For 12 crystals that contain silver, the Young's modulus, elastic constant C44 and elastic constant C12 were computed at the optB88-vdW level with CP2K. The table gives the results.

| crystal | Young's modulus (GPa) | C44 (GPa) | C12 (GPa) |
|---|---|---|---|
| YAg (CsCl type) | 77.32 | 35 | 56 |
| InAgO2 (R-3m) | 61.22 | 3 | 68 |
| GaAgO2 (R-3m) | 121.32 | 14 | 83 |
| Sc2AgAu (Heusler) | 92.87 | 46 | 84 |
| LiAgCl2 (R3m) | 11.37 | 4 | 19 |
| ScAg (CsCl type) | 83.61 | 44 | 70 |
| AgAsN2 (I-42d) | 107.49 | 48 | 97 |
| LaAg (CsCl type) | 38.40 | 23 | 49 |
| ScAgO2 (R-3m) | 96.35 | 8 | 67 |
| AgBiO2 (R-3m) | 60.83 | 13 | 51 |
| CdAg (CsCl type) | 40.27 | 42 | 72 |
| LaAgO2 (R-3m) | 62.68 | 8 | 58 |

- No crystal in the table exceeds the Young's modulus of GaAgO2, and none falls below that of LiAgCl2.
- Crystals with a higher Young's modulus mostly have a higher elastic constant C12 as well.
- An exception appears between YAg (Young's modulus 77.32 GPa, elastic constant C12 56 GPa) and CdAg (Young's modulus 40.27 GPa, elastic constant C12 72 GPa). The Young's modulus is higher for YAg, but its elastic constant C12 is lower.